### Calculated Poisson's ratio, elastic constant C12 and mean nearest-neighbour distance for crystals that contain oxygen

For 6 crystals that contain oxygen, Poisson's ratio, elastic constant C12 and mean nearest-neighbour distance were calculated with PBE using VASP 6.6.1. The results are given below.

```
crystal     structure  Poisson's ratio  C12 (GPa)  mean nearest-neighbour distance (Å)
ZnSiO3            R-3             0.35        147                                1.834
Mg2SiGeO6          R3             0.25        134                                1.867
Ta2Zn2O7        Fd-3m             0.28         86                                2.040
Ba2TiPbO6       Fm-3m             0.25         78                                2.203
Sr3Zr2SnO9     P4/mmm             0.25         73                                2.239
CsS2O6           R-3m             0.28         48                                1.849
```

A higher Poisson's ratio is mostly accompanied by a smaller mean nearest-neighbour distance. Compare Ta2Zn2O7 (Poisson's ratio 0.28, mean nearest-neighbour distance 2.040 Å) with Mg2SiGeO6 (Poisson's ratio 0.25, mean nearest-neighbour distance 1.867 Å). Here the crystal with the higher Poisson's ratio has the larger mean nearest-neighbour distance.